The values in the table come from mBJ calculations in VASP 6.6.1 and give the effective electron mass and minimum direct gap of 9 crystals of space group C2/m. The crystal structures come from an earlier relaxation with PBEsol. The mean atomic mass is given by the formula and is not a calculated result.

| crystal | electron mass (mₑ) | mean atomic mass (u) | minimum direct gap (eV) |
|---|---|---|---|
| Na7LiO4 | 0.608 | 19.32 | 4.175 |
| ZrGe3O8 | 0.394 | 36.43 | 3.715 |
| Zr3SiO8 | 0.844 | 35.81 | 3.719 |
| LiAu7O4 | 1.170 | 120.81 | 0.824 |
| V2Zn2O7 | 2.019 | 31.33 | 2.805 |
| LiAg7O4 | 0.855 | 68.84 | 0.949 |
| SnPb2O6 | 0.204 | 69.90 | 0.896 |
| Y6ScInN8 | 0.363 | 50.33 | 1.565 |
| LiCu7O4 | 1.432 | 42.98 | 1.148 |

The minimum direct gap is largest for Na7LiO4, at 4.175 eV, and smallest for LiAu7O4, at 0.824 eV. Where the mean atomic mass is higher, the minimum direct gap is mostly smaller. Compared with V2Zn2O7, ZrGe3O8 has a higher mean atomic mass, 36.43 u against 31.33 u, but a minimum direct gap that is larger, 3.715 eV against 2.805 eV. The minimum direct gap decreases steadily along LiCu7O4 1.148 eV, LiAg7O4 0.949 eV, LiAu7O4 0.824 eV, where one element moves down its group of the periodic table.